**Calculated formation energies for crystals that contain germanium**

We calculated the formation energies for 8 crystals that contain germanium, using PBEsol in VASP 6.6.1, and collected the results in the table that follows. The mean atomic mass is just the formula worked out, not something the calculations produce.

| crystal | structure | formation energy (eV/atom) | mean atomic mass (u) |
|---|---|---|---|
| SrZrCo4Ge4 | C2/m | -0.48 | 70.51 |
| ZrPt7Si5Ge3 | Pm | -0.63 | 113.44 |
| Ca4Ti2SiGeO12 | I4/mmm | -2.94 | 27.44 |
| YInGeSe4 | I-4m2 | -0.80 | 84.61 |
| WGe | Pmma | 0.34 | 128.24 |
| Mg3ZnSi2Ge2O12 | P1 | -2.42 | 26.59 |
| Ni3RuSi2Ge2 | Pm | -0.48 | 59.82 |
| Ge5Pb3 | Cm | 0.27 | 123.09 |

Of all the crystals here, the formation energy is highest for WGe (0.34 eV/atom) and lowest for Ca4Ti2SiGeO12 (-2.94 eV/atom). The formation energy and the mean atomic mass go the same way on the whole, in that the higher the one, the higher the other, as a rule rather than without fail.

Compare Ni3RuSi2Ge2 with YInGeSe4. The formation energy is higher for Ni3RuSi2Ge2 (-0.48 eV/atom against -0.80 eV/atom), but the mean atomic mass of Ni3RuSi2Ge2 is lower (59.82 u against 84.61 u). If you split the table, the 4 crystals that contain silicon come to a mean formation energy of -1.62 eV/atom, and the rest to -0.17 eV/atom.